The table lists the minimum direct gap, electron affinity and ionisation energy of 8 films that contain mercury. All values were calculated with PW91 in VASP 6.6.1. The crystal structures had been relaxed beforehand with PBEsol.

| crystal | crystal structure | film | minimum direct gap (eV) | electron affinity (eV) | ionisation energy (eV) |
|---|---|---|---|---|---|
| CdHgS2(11-20) | P3m1 | 4.2 Å | 1.9 | 4.000 | 5.893 |
| ZnHgSeS(11-20) | P3m1 | 6.0 Å | 1.6 | 4.177 | 5.797 |
| MgHg2SeS2(100) | I-4m2 | 4.2 Å | 1.5 | 4.109 | 5.605 |
| Zn2HgTe2Se(11-20) | P3m1 | 8.6 Å | 1.3 | 3.939 | 5.232 |
| CdHgTeS(11-20) | P3m1 | 8.7 Å | 1.3 | 4.133 | 5.394 |
| HgZnTe2(11-20) | R3m | 8.9 Å | 1.1 | 3.964 | 5.093 |
| Hg3Te2Se(11-20) | P3m1 | 9.0 Å | 0.6 | 4.428 | 5.021 |
| HgGeSe2(100) | Pmn2_1 | 7.8 Å | 0.5 | 5.011 | 5.446 |

Of all entries, CdHgS2(11-20) has the largest minimum direct gap (1.9 eV). HgGeSe2(100) has the smallest (0.5 eV). There is a tendency for the ionisation energy to increase with the minimum direct gap. The tendency does not hold for Zn2HgTe2Se(11-20) and HgGeSe2(100). Although the minimum direct gap of Zn2HgTe2Se(11-20) is larger (1.3 eV against 0.5 eV), its ionisation energy is lower (5.232 eV against 5.446 eV).